Crystals that contain nickel compared by volumes per atom

Here we compare 9 crystals that contain nickel by their volumes per atom. The values are not measured but calculated, with r2SCAN in the unnamed code. Note the difference in kind: the mean atomic mass comes from the formula, not from the calculations.

| crystal | structure | mean atomic mass (u) | volume per atom (Å³) |
|---|---|---|---|
| BaNiIr2 | R3m | 145 | 22.6 |
| BaNi2P2 | I4/mmm | 63 | 18.4 |
| NiAg5Sn2 | Pm | 104 | 17.7 |
| Co3Ni3Sn4S4 | Cm | 68 | 15.7 |
| ZrAlNi2 | P6_3/mmc | 59 | 14.5 |
| Al6NiRh3IrRu | Fmmm | 69 | 13.0 |
| Ni2Cu2N | P4/mmm | 52 | 10.5 |
| TiNiO3 | R-3 | 31 | 10.0 |
| Be12Ni | I4/mmm | 13 | 8.2 |

- Of all the crystals listed, BaNiIr2 has the largest volume per atom (22.6 Å³) and Be12Ni the smallest (8.2 Å³).
- By and large, volume per atom and mean atomic mass rise together in this table, with a larger volume per atom usually meaning a higher mean atomic mass.
- The tendency has exceptions. One is BaNi2P2, which has a larger volume per atom than Al6NiRh3IrRu (18.4 Å³ against 13.0 Å³) but a mean atomic mass of 63 u, lower than the 69 u of Al6NiRh3IrRu.